## Films with (10-10) faces and their computed surface energy and mean nearest-neighbour distance

Here we have 8 films with (10-10) faces. Their surface energy and mean nearest-neighbour distance were computed with PET-MAD-S 1.6, using UPET.

| crystal | crystal structure | film | surface energy (J/m²) | mean nearest-neighbour distance (Å) |
|---|---|---|---|---|
| CaLi2(10-10) | P6_3/mmc | 15.9 Å | 0.53 | 3.248 |
| ZnPbSeS(10-10) | P6_3mc | 6.8 Å | 0.16 | 2.502 |
| TaN(10-10) | P-62m | 15.1 Å | 3.46 | 2.029 |
| Sc2AlN3(10-10) | P-3m1 | 8.1 Å | 3.47 | 1.998 |
| Pt(10-10) | hcp | 4.8 Å | 1.47 | 2.745 |
| Co2NiSi6(10-10) | P-3m1 | 9.8 Å | 1.98 | 2.273 |
| WMo2(10-10) | CdI2 type | 7.7 Å | 3.36 | 2.570 |
| InSb(10-10) | wurtzite | 4.0 Å | 0.34 | 2.795 |

There is a clear tendency in the table for a larger mean nearest-neighbour distance to come with a lower surface energy. The tendency does not hold for CaLi2(10-10) compared with ZnPbSeS(10-10). Although the mean nearest-neighbour distance of CaLi2(10-10) is larger, at 3.248 Å against 2.502 Å, its surface energy of 0.53 J/m² is higher than the 0.16 J/m² of ZnPbSeS(10-10). Looking at the surface energy, Sc2AlN3(10-10) sits at the top with 3.47 J/m², while ZnPbSeS(10-10) is at the bottom with 0.16 J/m².